# Computed gap between filled and empty levels, outward shift of the neighbours, maximum shift of a host atom and maximum atomic spin moment across point defects in crystals that contain silicon

Calculated with PBEsol in the unnamed code, the gap between filled and empty levels, outward shift of the neighbours, maximum shift of a host atom and maximum atomic spin moment of 11 point defects in crystals that contain silicon are collected in the table below.

```
crystal	crystal structure	defect	gap between filled and empty levels (eV)	mean outward shift of neighbours (Å)	max. shift of a host atom (Å)	max. spin moment of an atom (μB)
CdSiSnO5	C2/c	Cd vacancy, cell of 47 atoms	0.000	0.100	0.27	0.46
SiGe5N8	Cc	Ge vacancy (site 3 of 5), cell of 27 atoms	0.000	0.088	0.29	0.58
Si3Ge3N8	P-6	Si vacancy, cell of 41 atoms	0.000	0.084	0.21	0.65
SiC	R3m	Si vacancy (site 2 of 5), cell of 69 atoms	0.000	0.159	0.16	0.33
ZnSiO3	Cm	Si vacancy (4-fold site), cell of 29 atoms	0.000	0.377	0.64	0.59
K6Si2O7	P2_1/c	K vacancy (site 1 of 3), cell of 29 atoms	0.000	0.157	0.54	0.09
Si3N4	I-43d	N vacancy, cell of 27 atoms	0.000	-0.063	0.08	0.04
TiSiN2O	Cc	N vacancy (next to 2 Si and 1 Ti), cell of 29 atoms	0.170	-0.115	0.19	0.25
Tl2SiF6	Fm-3m	F vacancy, cell of 35 atoms	0.203	0.133	0.13	0.05
SiO2	Ima2	Si vacancy, cell of 47 atoms	0.466	-0.100	0.91	0.72
ZrHfSi2O8	C2/m	Si vacancy, cell of 35 atoms	0.745	0.555	0.90	1.35
```

Where the maximum shift of a host atom is larger, the maximum atomic spin moment is usually larger too. The tendency fails for the K vacancy in K6Si2O7 and the Si vacancy in Si3Ge3N8. Although the K vacancy in K6Si2O7 has the larger maximum shift of a host atom, 0.54 Å against 0.21 Å, its maximum atomic spin moment of 0.09 μB is smaller than the 0.65 μB of the Si vacancy in Si3Ge3N8. The maximum shift of a host atom barely differs between the Si vacancy in SiO2 (0.91 Å) and the Si vacancy in ZrHfSi2O8 (0.90 Å), while the maximum atomic spin moment does: 0.72 μB against 1.35 μB.